The table lists the density of states near the Fermi level and work function of 10 films that contain carbon. All values were calculated with PBE in VASP 6.6.1. All structures had first been relaxed with PBEsol.

```
crystal	crystal structure	film	DOS within 0.2 eV of the Fermi level (states/eV per atom)	work function (eV)
WC(001)	Cmcm	8.9 Å	0.56	4.647
Ta2AlC(11-20)	R-3m	9.2 Å	0.55	3.805
W2SiC(11-20)	P-6m2	8.9 Å	0.41	4.463
NbC(10-10)	NiAs type	10.7 Å	0.49	3.540
MoC(11-20)	WC type	4.3 Å	0.63	4.208
TiC(001)	–	13 Å, Ti at the surface	0.14	4.507
WSiC2(11-20)	P3m1	4.6 Å	0.43	4.393
Ta2CS(11-20)	–	8 Å, C at the surface	0.48	4.034
Ti2BC(100)	P2_1/m	8.7 Å	0.36	3.137
TaC(11-20)	WC type	10.6 Å	0.61	4.060
```

No clear link between the work function and the density of states near the Fermi level can be seen here. W2SiC(11-20) and TiC(001) are close in work function (4.463 eV, 4.507 eV). They differ clearly in density of states near the Fermi level (0.41 states/eV per atom, 0.14 states/eV per atom). The density of states near the Fermi level ranges from 0.14 states/eV per atom for TiC(001) to 0.63 states/eV per atom for MoC(11-20).